The bulk modulus and shear modulus given here for 20 crystals that contain calcium were calculated, with PBEsol as the method and VASP 6.6.1 as the code.

\begin{tabular}{lrr}
\hline
crystal & bulk modulus (GPa) & shear modulus (GPa) \\
\hline
CaY2Te2Se2 (P2/m) & 39.07 & 25.52 \\
CaMgO4 (P2\_1/c) & 114.48 & 42.72 \\
SrCaOsH6 (F-43m) & 58.14 & 36.22 \\
Ca3Ag3As2P (P-62m) & 72.23 & 43.82 \\
Sr2CaBiN (P4/mmm) & 50.84 & 42.19 \\
Sr2CaTe3 (P-3m1) & 37.15 & 22.73 \\
BaSrCa2Sb2O (Imm2) & 40.09 & 24.80 \\
Ca2InAgSe4 (I-42m) & 41.79 & 4.34 \\
CaLa (P4/mmm) & 24.14 & 11.79 \\
CaMoSe4 (I4\_1/a) & 37.49 & 7.89 \\
Ca3Tl2Cd (P-3m1) & 37.17 & 21.57 \\
CaAuSb (half-Heusler) & 65.73 & 31.53 \\
Ca2SbI (R-3m) & 27.88 & 15.86 \\
CaMoO4 (I4\_1/amd) & 77.84 & 27.59 \\
CaHfS3 (P3m1) & 72.10 & 23.34 \\
Ca2MgP2O8 (R-3m) & 121.16 & 25.86 \\
Ca2TeS (P4/mmm) & 47.76 & 30.99 \\
CaPbTe2 (R-3m) & 42.36 & 23.86 \\
CaSi2 (I4\_1/amd) & 65.36 & 34.86 \\
Ca3PCl3 (Pm-3m) & 43.64 & 28.81 \\
\hline
\end{tabular}

As a rule, the bulk modulus tends to be higher where the shear modulus is higher. Against the tendency, the bulk modulus of Sr2CaBiN is lower than that of Ca2MgP2O8 (50.84 GPa against 121.16 GPa), even though Sr2CaBiN has the higher shear modulus (42.19 GPa against 25.86 GPa). Although the shear modulus of CaY2Te2Se2 (25.52 GPa) is close to that of Ca2MgP2O8 (25.86 GPa), their bulk modulus differs clearly, 39.07 GPa for CaY2Te2Se2 and 121.16 GPa for Ca2MgP2O8.